### Values of density and effective electron mass for crystals of space group Cmmm

We calculated the density and effective electron mass of 11 crystals of space group Cmmm with PBE, using CP2K, and collected the results in this table. The mean atomic mass column comes straight from the chemical formula, not from the calculations.

| crystal | mean atomic mass (u) | density (g/cm³) | electron mass (mₑ) |
|---|---|---|---|
| Sr3Hf2SnO9 | 59 | 6.9 | 0.464 |
| TaSbO4 | 61 | 7.3 | 0.487 |
| TaInO4 | 60 | 7.8 | 0.544 |
| CaCdF4 | 38 | 3.9 | 0.582 |
| NbInO4 | 45 | 5.9 | 0.582 |
| CaHgF4 | 53 | 5.1 | 0.611 |
| VInO4 | 38 | 5.4 | 0.778 |
| ScNbO4 | 34 | 4.6 | 0.855 |
| GeTeO4 | 44 | 5.8 | 0.974 |
| NaAsF4 | 29 | 3.2 | 1.114 |
| Sc2InF9 | 31 | 3.0 | 1.114 |

There is a general tendency here: the mean atomic mass is mostly lower where the effective electron mass is larger. CaHgF4 doesn't follow this tendency: its effective electron mass is larger than that of CaCdF4 (0.611 mₑ against 0.582 mₑ), yet its mean atomic mass is higher (53 u against 38 u).